This section treats 9 crystals of space group P-6m2. The table gives their mean nearest-neighbour distance, maximum zone-centre phonon frequency without LO shift and minimum optical phonon frequency, each computed with PET-OMAD-S in UPET.

| crystal | mean nearest-neighbour distance (Å) | max. phonon at Γ, no LO shift (cm⁻¹) | min. optical phonon at Γ (cm⁻¹) |
|---|---|---|---|
| TiTaN2 | 2.168 | 613 | 188.84 |
| HfRuN2 | 2.191 | 575 | -389.24 |
| TiRuWC | 2.244 | 691 | 44.46 |
| Al2CuAg | 2.610 | 282 | 60.87 |
| PtRh3 | 2.657 | 245 | 69.07 |
| BaSrHf2S6 | 2.684 | 366 | -99.36 |
| La2AgPtGe2 | 2.777 | 198 | 50.15 |
| Al3Ag | 2.800 | 312 | 75.07 |
| TiTaAg2 | 2.801 | 210 | 57.48 |

The maximum zone-centre phonon frequency without LO shift does not follow the minimum optical phonon frequency in any evident way here. For the minimum optical phonon frequency, TiTaN2 marks the upper end of the table at 188.84 cm⁻¹, and HfRuN2 marks the lower end at -389.24 cm⁻¹.

In the table, a negative frequency denotes an imaginary one, and an imaginary frequency indicates that the structure is not stable in this form.